Table: band gap and density for crystals that contain oxygen

The table below lists the band gap and density of 8 crystals that contain oxygen, all calculated with PBEsol in the unnamed plane-wave code.

```
crystal	structure	band gap (eV)	density (g/cm³)
ZrHfCO	P4/mmm	0.0	10.3
TaSbO4	Cmmm	0.9	7.5
Ge3PbO8	Cmmm	0.3	7.3
Sr2ZrTaO6	I4/m	0.0	6.8
ZnO	P6_3/mmc	0.9	6.0
LaNbPb2S5O	Pmm2	0.8	5.4
LiLaTi2O6	P4/mmm	2.0	4.9
SiGeO4	P6_3mc	4.2	2.4
```

There is a rough trend that the density is lower where the band gap is larger. TaSbO4 and Sr2ZrTaO6 do not follow this. The band gap of TaSbO4 is larger (0.9 eV versus 0.0 eV), but its density of 7.5 g/cm³ is higher than the 6.8 g/cm³ of Sr2ZrTaO6.